# Calculated shear modulus and density of crystals of space group Imm2

The table lists the shear modulus and density of 8 crystals of space group Imm2. We calculate all values with MACE-MPA-0 in MACE.

| crystal | shear modulus (GPa) | density (g/cm³) |
|---|---|---|
| Zn5TeSe2S2 | 25 | 4.8 |
| Zr3HfNbN5 | 109 | 8.6 |
| CeZnCu | 24 | 7.5 |
| Ga3SbP2 | 38 | 4.6 |
| ZrHf4C2N3 | 174 | 12.0 |
| CoNi2Si4Ge2 | 48 | 5.7 |
| In7Sb4P3 | 20 | 5.2 |
| BaSrSn | 13 | 4.4 |

The density ranges from 4.4 g/cm³ for BaSrSn to 12.0 g/cm³ for ZrHf4C2N3. A higher density mostly goes with a higher shear modulus in this set. One exception is CeZnCu: its density is higher than that of Ga3SbP2 (7.5 g/cm³ against 4.6 g/cm³), yet its shear modulus is lower (24 GPa against 38 GPa).

The results do not establish that every crystal here can be made, and some are known only from calculations.